### The distance to the site's neighbours and change in volume per atom of point defects in crystals that contain arsenic from calculation

Using VASP and PBEsol, we determined the distance to the site's neighbours and change in volume per atom of 16 point defects in crystals that contain arsenic. The table summarizes these results.

| crystal | crystal structure | defect | mean distance to neighbours (Å) | change in volume (%) |
|---|---|---|---|---|
| RbFe2As2 | I4/mmm | Sr-doped, cell of 25 atoms | 3.672 | -2.80 |
| Sr4As2O | I4/mmm | Sb-doped, cell of 35 atoms | 3.422 | 1.32 |
| K2NaGaAs2 | C2/c | Pb-doped, cell of 24 atoms | 2.814 | 3.79 |
| In4SbAs3 | P-43m | Sn-doped, cell of 32 atoms | 2.736 | -0.01 |
| TaAs2 | C2/m | 4.17% Ge | 2.672 | -0.05 |
| Al2Ga2AsP3 | Pm | 25% Pb, +3.6% biaxial strain in the (100) plane | 2.656 | 1.45 |
| GaAlAs2 | R3m | 12.5% Sn | 2.620 | 2.14 |
| In2AsP | P-4m2 | 6.25% Cd | 2.575 | -0.30 |
| Al3In2As5 | Imm2 | 10% Ge | 2.537 | 0.22 |
| NiSiAs | half-Heusler | Ga-doped, cell of 24 atoms | 2.500 | 0.32 |
| Al2InSbAs2 | Imm2 | Ga-doped, cell of 30 atoms | 2.496 | 0.00 |
| In5As4P | R3m | Ga-doped, cell of 30 atoms | 2.481 | -1.40 |
| Ga2AsN | P3m1 | S-doped, cell of 32 atoms | 2.459 | 5.00 |
| AlBAs2 | P3m1 | Si-doped, cell of 36 atoms | 2.341 | -0.59 |
| AlGa2InAs2N2 | Pmm2 | 25% Hg | 2.303 | 3.30 |
| Ga2AsP | P-4m2 | 25% N | 2.098 | -5.94 |

The distance to the site's neighbours ranged from 2.098 Å for Ga2AsP with 25% N to 3.672 Å for Sr-doped RbFe2As2. Within this set of crystals, the change in volume per atom showed no clear dependence on the distance to the site's neighbours. For Ga-doped Al2InSbAs2 and S-doped Ga2AsN, the distance to the site's neighbours was almost equal (2.496 Å against 2.459 Å), whereas the change in volume per atom differed clearly (0.00 % against 5.00 %).